We report the electron affinity and band gap of 15 films with (100) faces that contain nitrogen, calculated at the PBEsol level with GPAW.

```
crystal	crystal structure	film	electron affinity (eV)	band gap (eV)
Y2Sc3N5(100)	–	10 Å, Y at the surface	2.808	0.3
Sc3AlN4(100)	I4/mmm	6.6 Å	3.143	0.5
CsLaCdN2(100)	Cmc2_1	3.7 Å	1.381	0.7
Mg2SiSnN4(100)	I-4	4.7 Å	3.583	0.9
InAlN2(100)	Pna2_1	8.6 Å	4.336	1.1
ScInN2(100)	C2/m	6.9 Å	2.794	1.3
NbNO(100)	I4_1md	7.8 Å	4.977	1.4
Al4N3F3(100)	C2	16.2 Å	3.134	1.7
AlB2N3(100)	I-4m2	5.4 Å	3.703	1.9
ZnSiN2(100)	Pna2_1	7.9 Å	3.554	2.1
NaGeNO(100)	Pca2_1	5.6 Å	3.390	2.2
MgSiN2(100)	Pna2_1	7.9 Å	2.627	2.2
SiGeN2O(100)	P2_1	9.6 Å	3.991	2.8
Si2CN4(100)	Aea2	13.8 Å	2.893	3.7
CsCSN(100)	Pnma	7.9 Å	1.300	4.2
```

The electron affinity and the band gap do not appear to be related in any systematic way here. NbNO(100) shows the largest electron affinity of the set (4.977 eV). At the other end lies CsCSN(100), with 1.300 eV. A mean electron affinity of 4.119 eV is obtained for the 3 crystals that contain oxygen, as opposed to 2.938 eV for the rest of the set.